Here we collect calculated mean nearest-neighbour distance, density and lattice parameter b for 11 crystals of space group F222. The calculations used PET-MAD-S 1.6 and were run in UPET. The mean atomic mass is included for reference. It is fixed by the formula, not computed.

| crystal | mean nearest-neighbour distance (Å) | mean atomic mass (u) | density (g/cm³) | b (Å) |
|---|---|---|---|---|
| GaIn3Te2Se2 | 2.8847 | 103.42 | 5.8 | 11.505 |
| Cd2CuAuPb2 | 2.8733 | 149.96 | 11.2 | 9.885 |
| SrYIr4C4 | 2.1611 | 99.34 | 11.5 | 9.432 |
| ZrTiSi2Ge2 | 2.6346 | 56.75 | 5.8 | 8.701 |
| TiNbSi2Ge2 | 2.5795 | 57.03 | 6.3 | 8.505 |
| ZrTiSi4 | 2.5927 | 41.91 | 4.5 | 8.487 |
| ZrTaSi4 | 2.5946 | 64.09 | 7.0 | 8.465 |
| TiVGe4 | 2.5855 | 64.89 | 7.2 | 8.458 |
| NbWSi4 | 2.5608 | 64.85 | 7.8 | 8.163 |
| TiMoSi4 | 2.5201 | 42.69 | 5.3 | 8.118 |
| TiVSi4 | 2.4871 | 35.19 | 4.5 | 8.045 |

Of all the crystals listed, GaIn3Te2Se2 has the largest lattice parameter b, at 11.505 Å. The smallest value belongs to TiVSi4, at 8.045 Å. Crystals with a higher mean atomic mass mostly have a larger lattice parameter b as well, though this is a tendency and not a strict rule.

TiVGe4 and ZrTiSi2Ge2 go against this trend. TiVGe4 has the higher mean atomic mass of the two (64.89 u against 56.75 u), yet its lattice parameter b (8.458 Å) is smaller than that of ZrTiSi2Ge2 (8.701 Å). The 7 crystals that contain silicon have a mean lattice parameter b of 8.355 Å, compared with 9.820 Å for the others.